Shear modulus and Debye temperature of elemental crystals

Calculations with rev-vdW-DF2 in CP2K gave shear modulus and Debye temperature for 14 elemental crystals, as tabulated below.

```json
[
  {"crystal": "Sr", "structure": "hcp", "shear modulus (GPa)": 7, "elastic Debye temperature (K)": 137.73},
  {"crystal": "Au", "structure": "fcc", "shear modulus (GPa)": 22, "elastic Debye temperature (K)": 141.74},
  {"crystal": "Al", "structure": "fcc", "shear modulus (GPa)": 26, "elastic Debye temperature (K)": 411.03},
  {"crystal": "Ti", "structure": "fcc", "shear modulus (GPa)": 35, "elastic Debye temperature (K)": 354.53},
  {"crystal": "Ge", "structure": "diamond", "shear modulus (GPa)": 41, "elastic Debye temperature (K)": 326.91},
  {"crystal": "Hf", "structure": "fcc", "shear modulus (GPa)": 48, "elastic Debye temperature (K)": 225.20},
  {"crystal": "Pd", "structure": "fcc", "shear modulus (GPa)": 49, "elastic Debye temperature (K)": 279.31},
  {"crystal": "Cu", "structure": "fcc", "shear modulus (GPa)": 52, "elastic Debye temperature (K)": 355.34},
  {"crystal": "Si", "structure": "diamond", "shear modulus (GPa)": 65, "elastic Debye temperature (K)": 641.89},
  {"crystal": "Tc", "structure": "fcc", "shear modulus (GPa)": 144, "elastic Debye temperature (K)": 487.43},
  {"crystal": "W", "structure": "bcc", "shear modulus (GPa)": 155, "elastic Debye temperature (K)": 374.77},
  {"crystal": "C", "structure": "Ia-3", "shear modulus (GPa)": 510, "elastic Debye temperature (K)": 2184.26},
  {"crystal": "C", "structure": "diamond", "shear modulus (GPa)": 519, "elastic Debye temperature (K)": 2213.60},
  {"crystal": "C", "structure": "P6_3/mmc", "shear modulus (GPa)": 522, "elastic Debye temperature (K)": 2220.03}
]
```

- Values of shear modulus range from 7 GPa for Sr to 522 GPa for C (P6_3/mmc).
- The table shows a tendency for shear modulus to be higher where Debye temperature is higher.
- Al and Pd do not fit this pattern. Debye temperature is higher for Al (411.03 K against 279.31 K), while its shear modulus is lower (26 GPa against 49 GPa).
- The 3 crystals that contain carbon have a mean shear modulus of 517 GPa. The others average 59 GPa.